For 6 crystals of three elements, the elastic constant C13, band gap and elastic constant C12 were calculated with PBE in the unnamed plane-wave code. The results follow.

```
crystal   structure  C13 (GPa)  band gap (eV)  C12 (GPa)
WMoC          I-4m2        164          0.000      108.4
Y2GaN3         P3m1         98          0.573       96.7
Zr4HfO10       I4/m         95          3.366      149.8
Al4P3N          R3m         51          0.412       68.7
WPbO4      I4_1/amd         46          3.780       25.2
LiY6Al        P-6m2         22          0.000       32.3
```

Within this set, the elastic constant C13 does not follow the band gap in any recognizable way.